### On the band gap, mean nearest-neighbour distance and maximum zone-centre phonon frequency without LO shift of crystals of space group P4mm that contain selenium

The following table gives the band gap, mean nearest-neighbour distance and maximum zone-centre phonon frequency without LO shift of 15 crystals of space group P4mm that contain selenium. Every value in it was calculated with PBEsol in VASP 6.6.1.

\begin{tabular}{lrrr}
\hline
crystal & band gap (eV) & mean nearest-neighbour distance (Å) & max. phonon at Γ, no LO shift (cm⁻¹) \\
\hline
Rb2Cu2TeSe & 0.3 & 2.867 & 147 \\
Li2Ag2TeSe & 0.3 & 2.730 & 298 \\
NaLiAu2Se2 & 0.0 & 2.813 & 200 \\
K2Cu2TeSe & 0.4 & 2.823 & 163 \\
Sr2Cu2SeSF2 & 1.5 & 2.427 & 314 \\
Na2Zn2SiSe & 0.2 & 2.671 & 299 \\
Mg2ZnHgSe4 & 0.0 & 2.628 & 229 \\
Li2Cu2TeSe & 0.7 & 2.599 & 315 \\
NaLiCu2Se2 & 0.3 & 2.605 & 217 \\
Cu3Se2 & 0.0 & 2.427 & 239 \\
Na2Cu2TeSe & 0.2 & 2.718 & 181 \\
CsNa2CuSe2 & 0.4 & 2.681 & 266 \\
K2Ag2TeSe & 0.5 & 3.002 & 142 \\
Cu2Ag2TeSe & 0.0 & 2.661 & 166 \\
Na2Zn2SeC & 0.5 & 2.448 & 488 \\
\hline
\end{tabular}

I find the highest maximum zone-centre phonon frequency without LO shift for Na2Zn2SeC, at 488 cm⁻¹, and the lowest for K2Ag2TeSe, at 142 cm⁻¹. As a rough rule, the larger the mean nearest-neighbour distance, the lower the maximum zone-centre phonon frequency without LO shift, with some exceptions. Compare Li2Ag2TeSe and NaLiCu2Se2. The mean nearest-neighbour distance is 2.730 Å for Li2Ag2TeSe and 2.605 Å for NaLiCu2Se2, the maximum zone-centre phonon frequency without LO shift 298 cm⁻¹ and 217 cm⁻¹. Here the crystal with the larger mean nearest-neighbour distance has the higher maximum zone-centre phonon frequency without LO shift, contrary to the trend. Here is another case that does not fit. Compared with Cu3Se2, Na2Zn2SiSe has the larger mean nearest-neighbour distance, 2.671 Å against 2.427 Å, and still its maximum zone-centre phonon frequency without LO shift is higher: 299 cm⁻¹ as opposed to 239 cm⁻¹. Cu3Se2 and Na2Zn2SeC have nearly the same mean nearest-neighbour distance (2.427 Å and 2.448 Å), but their maximum zone-centre phonon frequency without LO shift differs clearly: 239 cm⁻¹ against 488 cm⁻¹. Splitting the table into the 3 crystals that contain zinc and the rest, I find mean values of maximum zone-centre phonon frequency without LO shift of 339 cm⁻¹ and 221 cm⁻¹. Going down the group in the series Li2Cu2TeSe 315 cm⁻¹, Na2Cu2TeSe 181 cm⁻¹, K2Cu2TeSe 163 cm⁻¹, Rb2Cu2TeSe 147 cm⁻¹, the maximum zone-centre phonon frequency without LO shift falls at every step. I should mention that PBEsol usually gives band gaps smaller than the measured values.